The table below lists the density and mean nearest-neighbour distance of 13 crystals of space group P3m1 that contain phosphorus, calculated with LDA in VASP.

```
crystal,density (g/cm³),mean nearest-neighbour distance (Å)
GaSb2AsP2,4.7,2.49
GaIn2AsP2,5.0,2.45
Al6As5P,3.6,2.42
OsPbAsP,9.0,2.42
Al2GaSbP2,3.8,2.39
TaCrWP3,10.3,2.38
Ga5InSbP5,4.7,2.37
Al2GaInP4,3.6,2.37
Ga7InP8,4.4,2.35
Zn2PCl,3.9,2.30
HfMoPC,10.0,2.29
AlGaIn4P3N3,5.3,2.16
GaB5PN5,3.2,1.63
```

The density ranges from 3.2 g/cm³ for GaB5PN5 to 10.3 g/cm³ for TaCrWP3. In this table there is no clear relation between the density and the mean nearest-neighbour distance. For the 8 crystals that contain gallium, the mean density comes to 4.3 g/cm³. For all other crystals it is 7.4 g/cm³.